The table lists the Poisson's ratio and density of 11 crystals that contain tantalum, calculated with PET-OMAD-S in UPET 0.3.1.

```json
[
  {"crystal": "TaNbP2", "structure": "Imm2", "Poisson's ratio": 0.261, "density (g/cm³)": 8.99},
  {"crystal": "ZrTaV2N4", "structure": "R-3m", "Poisson's ratio": 0.333, "density (g/cm³)": 9.12},
  {"crystal": "TaNb3Sb4", "structure": "Pmm2", "Poisson's ratio": 0.298, "density (g/cm³)": 9.47},
  {"crystal": "Ta2Nb2V3N7", "structure": "C2/m", "Poisson's ratio": 0.327, "density (g/cm³)": 9.73},
  {"crystal": "TaNb3N4", "structure": "P-6m2", "Poisson's ratio": 0.239, "density (g/cm³)": 10.04},
  {"crystal": "TaNbSb2", "structure": "Pc", "Poisson's ratio": 0.298, "density (g/cm³)": 10.36},
  {"crystal": "TaNbC2", "structure": "C2", "Poisson's ratio": 0.288, "density (g/cm³)": 11.25},
  {"crystal": "Ta2CS", "structure": "R-3m", "Poisson's ratio": 0.349, "density (g/cm³)": 12.54},
  {"crystal": "TaCuRu2", "structure": "Heusler", "Poisson's ratio": 0.362, "density (g/cm³)": 13.30},
  {"crystal": "Ta2NbAl2W3", "structure": "C2", "Poisson's ratio": 0.304, "density (g/cm³)": 13.69},
  {"crystal": "HfTaC2", "structure": "C2/m", "Poisson's ratio": 0.240, "density (g/cm³)": 13.84}
]
```

- The Poisson's ratio ranges from 0.239 for TaNb3N4 to 0.362 for TaCuRu2.
- The density does not follow the Poisson's ratio in any clear way here.
- For TaNb3N4, Poisson's ratio 0.239 and density 10.04 g/cm³, for HfTaC2, 0.240 and 13.84 g/cm³: close in Poisson's ratio, clearly apart in density.